The table below lists the elastic constant C13, density of states near the Fermi level and Young's modulus of 6 crystals that contain gold. All values were calculated with PBE in SIESTA 5.4.2.

```
crystal,structure,C13 (GPa),DOS within 0.2 eV of the Fermi level (states/eV per atom),Young's modulus (GPa)
Li3AuI4,I4/mmm,18,0.081,30.10
La2ZnAu,P4/mmm,47,0.925,58.95
Li3AuBr4,I4/mmm,21,0.066,32.53
GaAuSe2,R3m,25,0.255,26.55
NiCu2AuSn4,P3m1,59,0.345,91.84
La2MgAu2Sn,P3m1,41,0.997,41.71
```

The Young's modulus mostly follows the elastic constant C13, so that a higher elastic constant C13 tends to come with a higher Young's modulus. Li3AuI4 and GaAuSe2 are one counterexample. The elastic constant C13 of GaAuSe2 (25 GPa) is higher than that of Li3AuI4 (18 GPa), but the Young's modulus of GaAuSe2 (26.55 GPa) is lower than that of Li3AuI4 (30.10 GPa). Looking at the Young's modulus column, NiCu2AuSn4 comes out on top with 91.84 GPa and GaAuSe2 at the bottom with 26.55 GPa.